For this table we calculated the mean nearest-neighbour distance and surface energy of 11 films with (11-20) faces, using PET-OMat-S as implemented in UPET 0.3.1.

| crystal | crystal structure | film | mean nearest-neighbour distance (Å) | surface energy (J/m²) |
|---|---|---|---|---|
| Ti4CN3(11-20) | R-3m | 6.0 Å | 2.002 | 2.8 |
| MoP(11-20) | WC type | 8.1 Å | 2.415 | 2.3 |
| AlB2(11-20) | P6/mmm | 7.5 Å | 1.921 | 2.1 |
| TaAl(11-20) | WC type | 4.4 Å | 2.716 | 1.8 |
| AlAg(11-20) | WC type | 10.4 Å | 2.737 | 0.9 |
| BaMg2As2(11-20) | P-3m1 | 13.4 Å | 2.798 | 0.6 |
| FeNiAs4(11-20) | R-3m | 8.2 Å | 2.402 | 0.6 |
| MgSnAs2(11-20) | R3m | 4.3 Å | 2.562 | 0.4 |
| ScTlS2(11-20) | P6_3/mmc | 3.7 Å | 2.630 | 0.3 |
| Na6SiTe(11-20) | P-6m2 | 13.3 Å | 3.011 | 0.2 |
| SnPb4Te5(11-20) | R-3m | 9.1 Å | 3.059 | 0.2 |

The mean nearest-neighbour distance spans from 1.921 Å for AlB2(11-20) up to 3.059 Å for SnPb4Te5(11-20). As a rule of thumb for this set, the larger the mean nearest-neighbour distance, the lower the surface energy, with some exceptions. The trend does not hold for AlAg(11-20) and MgSnAs2(11-20). AlAg(11-20) has a larger mean nearest-neighbour distance than MgSnAs2(11-20) (2.737 Å and 2.562 Å). Its surface energy of 0.9 J/m² is still higher than the 0.4 J/m² of MgSnAs2(11-20). Similar mean nearest-neighbour distance does not guarantee similar surface energy: MoP(11-20) has 2.415 Å and 2.3 J/m², while FeNiAs4(11-20) has 2.402 Å and 0.6 J/m².